In this exercise we look at 17 films that contain selenium. Their surface energy, ionisation energy and electron affinity were calculated with PBEsol, using the unnamed plane-wave code, and are listed in the table.

```
crystal             crystal structure    film  surface energy (J/m²)  ionisation energy (eV)  electron affinity (eV)
RuPSe(010)                     P2_1/c   5.9 Å                   1.38                    4.95                    4.72
Bi2Se3(010)                      Pnma   4.1 Å                   0.27                    5.64                    4.55
PdSeS(010)                     Pca2_1  11.7 Å                   0.60                    4.46                    4.42
Mg6Se5S(010)                     C2/m   5.7 Å                   0.92                    4.59                    4.41
CdSe(10-10)                  wurtzite   7.4 Å                   0.30                    5.69                    4.37
Sc2GeTe3Se(010)                  Imm2  11.6 Å                   0.32                    4.60                    4.34
Ge4Sn2Te3Se3(010)                  Cm   6.3 Å                   0.41                    4.75                    4.24
GaCdSbSe(11-20)                   R3m  19.4 Å                   0.42                    4.89                    4.23
Pb5Te2Se2S(11-20)                 R3m   6.6 Å                   0.49                    4.58                    4.07
Al2CuAsSe2(100)                 I-4m2   3.9 Å                   0.51                    4.94                    4.04
InCuSe2(110)                    I-42d   4.1 Å                   0.36                    5.31                    4.03
MgCdSeS(11-20)                   P3m1   6.3 Å                   0.45                    6.15                    3.74
MgZnSe2(11-20)                    R3m   8.2 Å                   0.43                    5.98                    3.72
Mg2Zn3TeSe4(11-20)                R3m   6.2 Å                   0.38                    5.74                    3.59
Zn4SeS3(11-20)                   P3m1   7.7 Å                   0.42                    6.07                    3.54
SnPb4Se5(110)                  I4/mmm   6.1 Å                   0.19                    4.16                    3.25
BaSe(110)                   rock salt  11.6 Å                   0.67                    3.79                    2.35
```

Sorting by ionisation energy does not bring the surface energy into any recognisable order for this set. At the top of the range of surface energy is RuPSe(010) with 1.38 J/m². At the bottom is SnPb4Se5(110) with 0.19 J/m². The ionisation energy of Mg6Se5S(010) (4.59 eV) is close to that of Sc2GeTe3Se(010) (4.60 eV). Their surface energy, however, differs clearly: 0.92 J/m² for Mg6Se5S(010), 0.32 J/m² for Sc2GeTe3Se(010).